**Calculated density of states near the Fermi level, surface energy, work function and mean nearest-neighbour distance of films that contain sulfur**

This table gathers density of states near the Fermi level, surface energy, work function and mean nearest-neighbour distance for 6 films that contain sulfur. All of them came from LDA calculations run in SIESTA 5.4.2.

```
crystal,crystal structure,film,DOS within 0.2 eV of the Fermi level (states/eV per atom),surface energy (J/m²),work function (eV),mean nearest-neighbour distance (Å)
Ni3S2(0001),R32,4.7 Å,1.30,1.85,5.5,2.1627
NiS(10-10),NiAs type,8.8 Å,0.72,0.93,5.4,2.2813
ZnNiS4(010),P2_1/c,11.4 Å,0.46,0.56,4.9,2.1762
BaNiS2(001),P4/nmm,8.8 Å,0.45,0.40,4.1,2.4717
TiS(11-20),WC type,9.7 Å,0.89,2.26,3.6,2.4047
ScS(001),rock salt,10.3 Å,0.62,0.82,3.0,2.5004
```

At one end of the range was Ni3S2(0001), with a work function of 5.5 eV. At the other was ScS(001), with 3.0 eV. Crystals with a larger work function mostly had a smaller mean nearest-neighbour distance. One exception was NiS(10-10) compared with ZnNiS4(010). Its work function was larger, at 5.4 eV versus 4.9 eV, but its mean nearest-neighbour distance, at 2.2813 Å, was larger than the 2.1762 Å of ZnNiS4(010).